**Density and mean nearest-neighbour distance of crystals that contain calcium**

This table gathers calculated density and mean nearest-neighbour distance for 9 crystals that contain calcium. The calculations were done in MACE with MACE-MPA-0. The mean atomic mass simply follows from each formula and does not come from the calculations.

| crystal | structure | mean atomic mass (u) | density (g/cm³) | mean nearest-neighbour distance (Å) |
|---|---|---|---|---|
| Ca2ScTaO6 | Amm2 | 40.2 | 4.93 | 2.04 |
| SrCaPb2O6 | P4/mmm | 63.8 | 6.84 | 2.30 |
| CaZnCd2O4 | Amm2 | 49.3 | 5.12 | 2.11 |
| CaZnCu4 | P-6m2 | 59.9 | 6.31 | 2.60 |
| CaWO4 | I4_1/a | 48.0 | 5.81 | 1.94 |
| Ca3Ti2SnO9 | Cm | 31.9 | 3.93 | 1.99 |
| BaCaMg4P4 | P2/m | 39.9 | 2.83 | 2.69 |
| Ca2AuN | Heusler | 72.8 | 6.04 | 2.96 |
| CaLaMg4 | F-43m | 46.0 | 2.68 | 3.29 |

On the whole, the mean atomic mass goes up with the density: where the density is higher, the mean atomic mass tends to be higher too. Ca3Ti2SnO9 and CaLaMg4 go against this. Although Ca3Ti2SnO9 has the higher density of the two, 3.93 g/cm³ against 2.68 g/cm³, its mean atomic mass is lower, 31.9 u against 46.0 u.

The comparison between CaLaMg4 and Ca3Ti2SnO9 is settled by volume. With 28.5 Å³ per atom against 13.5 Å³, the atoms of CaLaMg4 are spread out enough that, despite their greater mass, its density ends up lower, since density is the mean atomic mass divided by the volume per atom. SrCaPb2O6 has the highest density here, 6.84 g/cm³, while CaLaMg4 has the lowest density, 2.68 g/cm³.